**Mean nearest-neighbour distance and band gap across a set of crystals of two elements**

Using the unnamed code with r2SCAN+D3(BJ), the mean nearest-neighbour distance and band gap were calculated for 10 crystals of two elements, and the results are collected in the table below. The column with the mean atomic mass follows from the formula alone and is not a calculated result.

\begin{tabular}{lrrrr}
\hline
crystal & structure & mean nearest-neighbour distance (Å) & mean atomic mass (u) & band gap (eV) \\
\hline
TeO3 & R-3c & 1.914 & 43.90 & 2.0 \\
PS2 & C2/m & 2.091 & 31.70 & 1.0 \\
ZrSe3 & P2\_1/m & 2.539 & 82.03 & 0.6 \\
Li2Se & antifluorite & 2.564 & 30.95 & 3.5 \\
CdSe & wurtzite & 2.641 & 95.69 & 1.1 \\
K2Se3 & Cmc2\_1 & 2.746 & 63.02 & 1.0 \\
Zr3Si & P4\_2/n & 2.755 & 75.44 & 0.0 \\
Ag3Au & I4/mmm & 2.878 & 130.15 & 0.0 \\
SrCl2 & Pnnm & 2.884 & 52.84 & 6.1 \\
Na2Se & antifluorite & 2.910 & 41.65 & 2.8 \\
\hline
\end{tabular}

Knowing the mean nearest-neighbour distance of a crystal here does not say much about its mean atomic mass.